**Electron affinity, ionisation energy and band gap across a set of films with (010) faces**

Using HSE06@PBE calculations run in GPAW, the electron affinity, ionisation energy and band gap were determined for 13 films with (010) faces. The results are shown below. The geometries were taken from an earlier relaxation with PBEsol.

```
crystal          crystal structure                    film  electron affinity (eV)  ionisation energy (eV)  band gap (eV)
AlIn2P3(010)                    Cc                   6.1 Å                     4.6                    5.81           1.18
Al3Ga2P4N(010)                  Cm                   5.6 Å                     4.6                    6.08           1.48
Al5InAs3P3(010)                 Cm                  17.9 Å                     4.1                    5.70           1.58
AlGa2As2P(010)                Imm2                  11.9 Å                     4.0                    5.53           1.57
AlGaInAs3(010)                Imm2                   8.2 Å                     3.8                    5.38           1.62
Ge2SnC3(010)                  Imm2        20.0 Å, H-capped                     2.3                    4.73           2.38
Ba2LaTaO6(010)                C2/m                   6.1 Å                     2.0                    5.70           3.70
NaLiAl2O4(010)                C2/m                   7.1 Å                     1.8                    6.61           4.77
BaSnS2(010)                 P2_1/c                   6.0 Å                     1.6                    4.29           2.66
Cs2BrClO6(010)                  Cm                   6.4 Å                     1.5                    7.45           5.94
SrSO3(010)                  P2_1/m                  13.1 Å                     1.4                    6.83           5.43
KCSN(010)                        –  13 Å, S at the surface                     1.4                    6.64           5.29
BaCSNCl(010)                P2_1/m                  11.4 Å                     1.1                    6.28           5.16
```

In these crystals, a larger electron affinity generally goes along with a smaller band gap. A counterexample is provided by Cs2BrClO6(010), whose electron affinity of 1.5 eV is larger than the 1.1 eV of BaCSNCl(010), while its band gap of 5.94 eV is larger than that of BaCSNCl(010), which is 5.16 eV. For the 4 crystals that contain phosphorus, the electron affinity averages 4.3 eV. The remaining entries average 1.9 eV.